The table below lists lattice parameter c and band gap for 11 crystals of space group P2_1/m that contain nitrogen, all calculated at the PBEsol level with the unnamed code.

| crystal | c (Å) | band gap (eV) |
|---|---|---|
| Nb4CN | 10.7818 | 0.00 |
| Ta4CN | 10.7063 | 0.00 |
| Sc2AlN3 | 7.5182 | 0.34 |
| GeSn2N4 | 8.6092 | 0.53 |
| Ba2ZnAsN | 9.0390 | 0.59 |
| Ge2SnN4 | 8.3384 | 1.13 |
| YGa2N3 | 8.5416 | 1.16 |
| Sc2GaInN4 | 10.4602 | 1.36 |
| YAl2N3 | 7.4997 | 1.43 |
| ZrSi2N4 | 7.9256 | 1.89 |
| Si2CN4 | 7.2881 | 2.01 |

With some exceptions, the crystals whose band gap is larger show a smaller lattice parameter c. The trend does not hold for Sc2GaInN4 and Sc2AlN3. Although Sc2GaInN4 has the larger band gap (1.36 eV against 0.34 eV), its lattice parameter c is larger: 10.4602 Å against 7.5182 Å.

Band gaps calculated with PBEsol are usually smaller than measured ones.